The table lists the density of states near the Fermi level, volume per atom, Fermi velocity and density of 16 crystals that contain titanium, calculated with PBE in GPAW.

| crystal | structure | DOS within 0.2 eV of the Fermi level (states/eV per atom) | volume per atom (Å³) | mean Fermi velocity (×10⁵ m/s) | density (g/cm³) |
|---|---|---|---|---|---|
| TiAl2 | P-3m1 | 0.961 | 16.73 | 3.68 | 3.37 |
| TiAs | zinc blende | 1.058 | 23.91 | 2.69 | 4.26 |
| CaLa2Ti | P-3m1 | 1.507 | 32.54 | 2.28 | 4.67 |
| TiAl2Co | P4/mmm | 0.787 | 13.92 | 3.09 | 4.80 |
| TiN | WC type | 0.642 | 9.88 | 2.77 | 5.20 |
| Ti3Nb | Cu3Au type | 1.598 | 17.57 | 3.36 | 5.59 |
| TiPdSi2 | P4/mmm | 0.498 | 14.34 | 4.33 | 6.09 |
| TiNbC2 | P4/mmm | 0.324 | 10.74 | 6.22 | 6.37 |
| TiMoC2 | R-3m | 0.340 | 10.22 | 5.12 | 6.82 |
| TiFeCoCu | P4mm | 0.733 | 12.64 | 2.10 | 7.43 |
| TiMo | CsCl type | 1.790 | 15.86 | 4.06 | 7.53 |
| TiTaC2 | R3m | 0.360 | 13.69 | 4.84 | 7.67 |
| TiTaC | R3m | 0.695 | 13.65 | 3.50 | 9.77 |
| TiTaCuRu | P4mm | 0.585 | 15.07 | 2.76 | 10.84 |
| TiCu2Pt | F-43m | 0.867 | 14.13 | 3.34 | 10.87 |
| TiW2 | I4/mmm | 0.980 | 16.11 | 4.22 | 14.28 |

Crystals with a larger volume per atom tend to have a higher density of states near the Fermi level as well. Compare TiPdSi2 and TiFeCoCu. The volume per atom is larger for TiPdSi2 (14.34 Å³) than for TiFeCoCu (12.64 Å³), while the density of states near the Fermi level is lower for TiPdSi2 (0.498 states/eV per atom) than for TiFeCoCu (0.733 states/eV per atom). For the 4 entries that contain carbon, the mean density of states near the Fermi level comes to 0.430 states/eV per atom. For the rest it is 1.000 states/eV per atom.